Table of mean nearest-neighbour distance and surface energy for films with (11-20) faces

Table 1 lists the mean nearest-neighbour distance and surface energy of 11 films with (11-20) faces. I calculated all values with PET-OMat-S in UPET.

| crystal | crystal structure | film | mean nearest-neighbour distance (Å) | surface energy (J/m²) |
|---|---|---|---|---|
| Cs4PBr(11-20) | R-3m | 6.2 Å | 3.423 | 0.072 |
| PbTe(11-20) | NiAs type | 6.7 Å | 3.190 | 0.373 |
| TaAl(11-20) | R-3m | 7.3 Å | 2.762 | 1.800 |
| YAuGe(11-20) | P6_3mc | 8.9 Å | 2.697 | 1.162 |
| InNiCu(11-20) | P3m1 | 6.5 Å | 2.557 | 1.040 |
| HfP(11-20) | P6_3/mmc | 7.3 Å | 2.516 | 1.638 |
| NiRu(11-20) | R-3m | 5.2 Å | 2.458 | 2.423 |
| MoP(11-20) | WC type | 4.8 Å | 2.389 | 2.166 |
| GaBSb2(11-20) | R3m | 6.0 Å | 2.256 | 0.368 |
| ScTaC2(11-20) | R-3m | 6.4 Å | 2.103 | 2.805 |
| VMnC2(11-20) | P-6m2 | 8.0 Å | 1.949 | 3.063 |

At 3.423 Å, the mean nearest-neighbour distance of Cs4PBr(11-20) is the largest in the table. The smallest mean nearest-neighbour distance, 1.949 Å, belongs to VMnC2(11-20). On the whole, the surface energy falls as the mean nearest-neighbour distance rises: where the mean nearest-neighbour distance is larger, the surface energy is mostly lower. I find a departure from this tendency in TaAl(11-20) and GaBSb2(11-20). The mean nearest-neighbour distance is 2.762 Å for TaAl(11-20) and 2.256 Å for GaBSb2(11-20), so it is larger for TaAl(11-20), yet the surface energy of TaAl(11-20), 1.800 J/m², is higher than the 0.368 J/m² of GaBSb2(11-20).